Log entry: distance to the site's neighbours, maximum atomic spin moment and change in volume per atom of bismuth-doped crystals that contain sulfur

The table holds 10 bismuth-doped crystals that contain sulfur with their distance to the site's neighbours, maximum atomic spin moment and change in volume per atom, all calculated with r2SCAN using VASP.

| crystal | crystal structure | defect | mean distance to neighbours (Å) | max. spin moment of an atom (μB) | change in volume (%) |
|---|---|---|---|---|---|
| ZnAlGaS4 | I-4 | Bi-doped, cell of 35 atoms | 2.7562 | 0.3 | 4.806 |
| NaAlTeS | Pmm2 | Bi-doped, cell of 32 atoms | 2.6896 | 0.3 | 0.438 |
| Zn2BeCd3S6 | P3m1 | Bi-doped, cell of 36 atoms | 2.7428 | 0.3 | 1.308 |
| NaLuS2 | R-3m | Bi-doped, cell of 28 atoms | 3.0105 | 0.3 | 3.713 |
| Mg3SeS2 | P3m1 | Bi-doped, cell of 24 atoms | 2.7845 | 0.4 | 4.175 |
| AlGaTeS2 | Imm2 | Bi-doped, cell of 30 atoms | 2.7064 | 0.4 | 0.295 |
| BeS | zinc blende | Bi-doped, cell of 54 atoms | 2.3910 | 0.3 | 2.180 |
| K2S | antifluorite | Bi-doped, cell of 24 atoms | 3.4805 | 0.3 | 5.469 |
| SnS2 | I-42d | Bi-doped, cell of 30 atoms | 2.6030 | 0.1 | 1.430 |
| Mg2SeS | P3m1 | Bi-doped, cell of 32 atoms | 2.7865 | 0.4 | 3.210 |

I see a tendency for the change in volume per atom to be larger where the distance to the site's neighbours is larger. Compare Bi-doped AlGaTeS2 and Bi-doped BeS. The distance to the site's neighbours of Bi-doped AlGaTeS2 is larger (2.7064 Å against 2.3910 Å), and still its change in volume per atom is smaller (0.295 % against 2.180 %). Bi-doped NaLuS2 and Bi-doped ZnAlGaS4 likewise do not fit. I get a larger distance to the site's neighbours for Bi-doped NaLuS2 (3.0105 Å) than for Bi-doped ZnAlGaS4 (2.7562 Å), and still the change in volume per atom of Bi-doped NaLuS2 (3.713 %) is smaller than that of Bi-doped ZnAlGaS4 (4.806 %).